### Comparing crystals of space group I4/mmm that contain gold by lattice parameter c, density of states near the Fermi level and mean nearest-neighbour distance

For 6 crystals of space group I4/mmm that contain gold we calculated the lattice parameter c, density of states near the Fermi level and mean nearest-neighbour distance with rev-vdW-DF2 in CP2K, and the results are in the table below.

```
crystal  c (Å)  DOS within 0.2 eV of the Fermi level (states/eV per atom)  mean nearest-neighbour distance (Å)
YAu2     9.016                                                      0.361                                2.996
ZrAu2    8.801                                                      0.555                                2.912
HfAu2    8.707                                                      0.500                                2.896
InAu2    8.561                                                      0.340                                2.847
GaAu2    8.890                                                      0.322                                2.808
AlAu2    8.830                                                      0.239                                2.746
```

There is a rough trend that the density of states near the Fermi level is higher where the mean nearest-neighbour distance is larger. YAu2 and ZrAu2 go the other way. Although the mean nearest-neighbour distance of YAu2 (2.996 Å) is larger than that of ZrAu2 (2.912 Å), the density of states near the Fermi level of YAu2 (0.361 states/eV per atom) is lower than that of ZrAu2 (0.555 states/eV per atom). Down the group, the density of states near the Fermi level climbs step by step: AlAu2 0.239 states/eV per atom, GaAu2 0.322 states/eV per atom, InAu2 0.340 states/eV per atom.